### Crystals of space group Pm-3m compared by volume per atom, net spin moment per atom and formation energy

The table lists volume per atom, net spin moment per atom and formation energy for 7 crystals of space group Pm-3m, calculated with PBEsol in VASP. The mean atomic mass is fixed by the chemical formula rather than computed.

| crystal | volume per atom (Å³) | mean atomic mass (u) | net moment per atom (μB) | formation energy (eV/atom) |
|---|---|---|---|---|
| Nd3InN | 23.3 | 112 | 2.129 | -0.89 |
| Eu4Se3S | 25.7 | 110 | 3.468 | -2.12 |
| GdAg3B | 17.6 | 98 | 1.432 | 0.09 |
| CdCo3N | 10.9 | 61 | 0.610 | -0.07 |
| TiIn3N4 | 12.0 | 56 | 0.112 | -0.15 |
| Mn3GaC | 10.7 | 49 | 0.779 | -0.19 |
| Mg3FeO4 | 9.4 | 24 | 0.490 | -2.31 |

For the volume per atom, the two ends of the table are Mg3FeO4 at 9.4 Å³ and Eu4Se3S at 25.7 Å³. The mean atomic mass and the volume per atom tend to rise together: a higher mean atomic mass usually comes with a larger volume per atom. Compare Nd3InN with Eu4Se3S. With 112 u, Nd3InN has a higher mean atomic mass than Eu4Se3S (110 u), and still its volume per atom of 23.3 Å³ is smaller than that of Eu4Se3S, which is 25.7 Å³.